Listed below are the electron affinity, minimum direct gap and ionisation energy of 9 films that contain oxygen. None of the values is taken from experiment: each was calculated with PBEsol, with VASP 6.6.1 used for the runs.

| crystal | crystal structure | film | electron affinity (eV) | minimum direct gap (eV) | ionisation energy (eV) |
|---|---|---|---|---|---|
| KAgSiO3(001) | C2/c | 7.5 Å | 2.90 | 2.346 | 5.2 |
| SbPO4(010) | P2_1/m | 7.3 Å | 3.05 | 4.205 | 6.9 |
| LaTaN2O(110) | Fmmm | 8.4 Å | 3.63 | 1.091 | 4.7 |
| MgZnO2(11-20) | – | 8 Å, Mg at the surface | 3.80 | 0.899 | 4.7 |
| ZrTiO4(010) | P2_1/m | 5.4 Å | 3.93 | 3.414 | 7.3 |
| InCu3O2(0001) | R-3m | 13.0 Å | 4.05 | 0.284 | 4.3 |
| CeO2(111) | fluorite | 9.3 Å | 4.39 | 1.990 | 6.3 |
| NbGaO4(001) | P2/c | 4.9 Å | 4.46 | 2.595 | 7.1 |
| Ga2O3(100) | C2/m | 11.9 Å | 4.88 | 2.208 | 7.1 |

At one end of the range lies ZrTiO4(010), whose ionisation energy of 7.3 eV is the highest in the table. At the other end lies InCu3O2(0001), with 4.3 eV. As a rule, though not without exceptions, the ionisation energy is higher for those crystals whose minimum direct gap is larger. The trend does not hold for SbPO4(010) and NbGaO4(001): although SbPO4(010) has the larger minimum direct gap of the two (4.205 eV against 2.595 eV), its ionisation energy of 6.9 eV is lower than the 7.1 eV of NbGaO4(001).